## Bulk modulus and Young's modulus of crystals that contain aluminium

Listed below are 11 crystals that contain aluminium together with their bulk modulus and Young's modulus. The values come from PET-OMAD-S+D3(BJ) calculations performed in UPET. Unlike the other columns, the mean atomic mass is obtained from the formula rather than from the calculations.

```
crystal             mean atomic mass (u)  bulk modulus (GPa)  Young's modulus (GPa)
AlN (NiAs type)                    20.49                 260                    485
Sc5AlN6 (C2/m)                     27.98                 220                    404
Al4GaInN6 (R3)                     31.38                 188                    244
Al2Ga3InN6 (Cm)                    38.50                 182                    231
AlGaB2P4 (P-42m)                   30.28                 118                    166
ScAl3In4N8 (Pm)                    43.58                 160                    160
Al5AsP4 (I-4)                      33.37                  84                    106
Al4As3P (P-43m)                    45.46                  77                     96
Al2SbAs (P-4m2)                    62.66                  62                     83
Al2SbAs (F-43m)                    62.66                  60                     80
Al3GaTe2SeS (P3m1)                 64.61                  33                     42
```

The Young's modulus is highest for AlN and lowest for Al3GaTe2SeS, with values of 485 GPa and 42 GPa respectively. A higher Young's modulus usually goes with a higher bulk modulus in this table. One departure concerns AlGaB2P4 and ScAl3In4N8. The Young's modulus is 166 GPa for AlGaB2P4 and 160 GPa for ScAl3In4N8, while the bulk modulus is 118 GPa and 160 GPa respectively, so the bulk modulus of AlGaB2P4 is lower despite the higher Young's modulus. Averaged over the 5 crystals that contain nitrogen, the Young's modulus is 305 GPa. The remaining crystals average 96 GPa.